# Iodine-doped crystals: substitution energy and maximum gap near the Fermi level

The table below gives the substitution energy and maximum gap near the Fermi level of 12 iodine-doped crystals. All values were obtained from PBEsol calculations carried out in VASP.

\begin{tabular}{lrrrr}
\hline
crystal & crystal structure & defect & substitution energy (eV) & max. gap near the Fermi level (eV) \\
\hline
Ge2PBr & – & I-doped, sheet, cell of 32 atoms & 0.3 & 1.10 \\
BiSb3Te6 & – & I-doped, sheet, cell of 30 atoms & -0.2 & 0.28 \\
AlH6ClO4 & C2/c & I-doped, cell of 48 atoms & 1.1 & 4.78 \\
BaBr2 & Pnma & I-doped, cell of 24 atoms & 0.5 & 3.87 \\
Cd3TeSeS & P3m1 & I-doped, cell of 24 atoms & 0.1 & 0.23 \\
Ca6As2Br3Cl3 & P-4m2 & I-doped, cell of 28 atoms & 1.0 & 1.48 \\
BiSbTe3 & – & I-doped, sheet, cell of 20 atoms & 0.0 & 0.62 \\
Na3AsSe3 & P2\_13 & I-doped, cell of 28 atoms & 0.0 & 0.72 \\
MgZn3TeS3 & P3m1 & I-doped, cell of 32 atoms & 0.8 & 0.73 \\
Ge2TeSe & R3m & I-doped, cell of 32 atoms & 0.4 & 0.29 \\
CsCl & CsCl type & I-doped, cell of 32 atoms & 0.9 & 4.79 \\
MnSe & Immm & I-doped, +2\% biaxial strain in the (11-20) plane, cell of 36 atoms & 0.8 & 0.38 \\
\hline
\end{tabular}

- Values of the maximum gap near the Fermi level range from 0.23 eV for I-doped Cd3TeSeS to 4.79 eV for I-doped CsCl.
- The maximum gap near the Fermi level and the substitution energy broadly increase together across the table.
- The comparison of I-doped Ge2PBr with I-doped MnSe runs counter to this trend. Although I-doped Ge2PBr has the larger maximum gap near the Fermi level of the two (1.10 eV against 0.38 eV), its substitution energy is lower (0.3 eV against 0.8 eV).
- The same holds for I-doped Na3AsSe3 relative to I-doped Ge2TeSe. Although the maximum gap near the Fermi level of I-doped Na3AsSe3 (0.72 eV) is larger than that of I-doped Ge2TeSe (0.29 eV), the substitution energy of I-doped Na3AsSe3 (0.0 eV) is lower than that of I-doped Ge2TeSe (0.4 eV).
- I-doped Na3AsSe3 and I-doped MgZn3TeS3 have almost the same maximum gap near the Fermi level (0.72 eV and 0.73 eV) but clearly different values of the substitution energy (0.0 eV and 0.8 eV).

The energies given are for neutral defects, with the pure elements serving as the source and sink of atoms.